8 magnesium-doped crystals with their distance to the site's neighbours and maximum gap near the Fermi level, calculated with PBE+D3(BJ) in VASP.

\begin{tabular}{lrrrr}
\hline
crystal & crystal structure & defect & mean distance to neighbours (Å) & max. gap near the Fermi level (eV) \\
\hline
Sb2Te2Se & R3m & Mg-doped, cell of 35 atoms & 2.8824 & 0.24 \\
GaInSeS & P-6m2 & Mg-doped, cell of 32 atoms & 2.5839 & 0.39 \\
BiSb3Te4S2 & Cm & Mg-doped, cell of 30 atoms & 2.5635 & 0.39 \\
Sb2SeSI2 & Pmn2\_1 & Mg-doped, cell of 24 atoms & 2.5930 & 1.43 \\
BiSCl & Pnma & Mg-doped, cell of 24 atoms & 2.5851 & 1.60 \\
SbSI & Pnma & Mg-doped, cell of 24 atoms & 2.5338 & 1.62 \\
Na2O & antifluorite & Mg-doped, cell of 48 atoms & 2.0851 & 1.88 \\
AlBN2 & Cm & Mg-doped, cell of 36 atoms & 2.0122 & 2.84 \\
\hline
\end{tabular}

On the whole, the larger the maximum gap near the Fermi level, the smaller the distance to the site's neighbours. Mg-doped BiSCl and Mg-doped BiSb3Te4S2 go against this. Mg-doped BiSCl has the larger maximum gap near the Fermi level (1.60 eV against 0.39 eV) but a larger distance to the site's neighbours (2.5851 Å against 2.5635 Å). Crystals that contain selenium (3 of them) average 2.6864 Å in distance to the site's neighbours, against 2.3559 Å for the others. Mg-doped Sb2Te2Se tops the table in distance to the site's neighbours with 2.8824 Å, and Mg-doped AlBN2 comes last with 2.0122 Å.